Calculated distance to the site's neighbours and change in volume per atom of point defects in crystals that contain selenium

Below are the calculated distance to the site's neighbours and change in volume per atom of 12 point defects in crystals that contain selenium. All values come from SevenNet-0+D3(BJ) calculations in SevenNet.

```
crystal      crystal structure                                            defect  mean distance to neighbours (Å)  change in volume (%)
GaSe                    P6_3mc                                          12.5% Si                            2.433                  -1.5
Ga3Se2S                   P3m1                         P-doped, cell of 36 atoms                            2.366                  -0.3
BiSeI                     Pnma                                            25% As                            2.798                  -0.3
Sn4SeS7                     Cm                                          14.3% As                            2.702                  -0.1
Ga2TeSe                    R3m  7.69% Cl, −1% biaxial strain in the (0001) plane                            2.601                   0.0
Cd6Se5S                     Cm                                            10% Cl                            2.772                   0.1
TiSnSeS3                  P3m1                        Sb-doped, cell of 24 atoms                            2.856                   1.2
WSeS                      C2/m                        Te-doped, cell of 24 atoms                            2.727                   1.8
MoSe2                 P6_3/mmc                        Bi-doped, cell of 24 atoms                            2.735                   2.1
ZrHf3Te3Se5                 Pm                         I-doped, cell of 24 atoms                            2.955                   2.2
Hf4TeSe7                    Pm                                          7.14% Bi                            3.031                   2.7
GaInTeSe                   R3m                                            25% Pb                            2.851                   6.0
```

The largest distance to the site's neighbours belongs to Hf4TeSe7 with 7.14% Bi (3.031 Å). The smallest belongs to P-doped Ga3Se2S (2.366 Å). In general, the distance to the site's neighbours is larger where the change in volume per atom is larger. The tendency fails for Te-doped WSeS and BiSeI with 25% As. Although Te-doped WSeS has the larger change in volume per atom, 1.8 % against -0.3 %, its distance to the site's neighbours of 2.727 Å is smaller than the 2.798 Å of BiSeI with 25% As. The comparison of Bi-doped MoSe2 with Sb-doped TiSnSeS3 likewise departs from the trend: with a larger change in volume per atom of 2.1 % against 1.2 %, Bi-doped MoSe2 still has a smaller distance to the site's neighbours, 2.735 Å compared with 2.856 Å. Of the crystals in the table, 4 contain gallium. Their mean distance to the site's neighbours is 2.563 Å, while the others average 2.822 Å.